Calculated defect formation energy, outward shift of the neighbours and density of states near the Fermi level for scandium vacancies

For 16 scandium vacancies, the defect formation energy, outward shift of the neighbours and density of states near the Fermi level were calculated with r2SCAN using VASP 6.6.1, and the results are collected in the table below.

```
crystal	crystal structure	defect	defect formation energy (eV)	mean outward shift of neighbours (Å)	DOS within 0.4 eV of the Fermi level (states/eV per atom)
Sc2BC2	I4/mmm	Sc vacancy, cell of 24 atoms	4.9	0.15	0.32
ScAuGe	P6_3mc	Sc vacancy, cell of 35 atoms	2.6	-0.05	0.22
Sc5Si3	P6_3/mcm	Sc vacancy (8-fold site), cell of 31 atoms	1.3	0.00	0.56
ScNi2	cubic Laves	Sc vacancy, cell of 23 atoms	0.4	-0.06	0.84
ScCd3	P6_3/mmc	Sc vacancy, cell of 23 atoms	0.5	-0.07	0.56
MgSc7	P-6m2	Sc vacancy (site 2 of 3), cell of 23 atoms	1.8	0.01	1.63
Mg2Sc	P6_3/mmc	Sc vacancy, cell of 23 atoms	1.9	-0.02	0.97
ScAl2	cubic Laves	Sc vacancy, cell of 23 atoms	2.5	0.01	0.46
Sc2CO	R-3m	Sc vacancy, cell of 27 atoms	7.3	0.14	0.31
YSc3B8	P6/mmm	Sc vacancy, cell of 23 atoms	5.2	0.02	0.23
ScAs	rock salt	Sc vacancy, cell of 31 atoms	5.8	0.01	0.22
ScAl3	Cu3Au type	Sc vacancy, cell of 31 atoms	2.6	-0.07	0.32
Sc3ZrN4	Pm-3m	Sc vacancy, cell of 31 atoms	5.8	0.11	0.08
ScIr2	cubic Laves	Sc vacancy, cell of 23 atoms	1.5	-0.05	0.76
ScAg	CsCl type	Sc vacancy, cell of 31 atoms	2.1	0.09	0.81
ScTaC2	Pmmn	Sc vacancy, cell of 31 atoms	7.8	0.06	0.23
```

The defect formation energy and the outward shift of the neighbours broadly move together. A crystal with a higher defect formation energy will usually have a larger outward shift of the neighbours, though not always. The trend does not hold everywhere. Compare the Sc vacancy in ScAl3 and the Sc vacancy in Sc5Si3, with a defect formation energy of 2.6 eV and 1.3 eV respectively. Although the Sc vacancy in ScAl3 has the higher defect formation energy, its outward shift of the neighbours of −0.07 Å is smaller than the 0.00 Å found for the Sc vacancy in Sc5Si3. The defects considered here carry no charge. Their energies are given for atoms exchanged with the pure elements.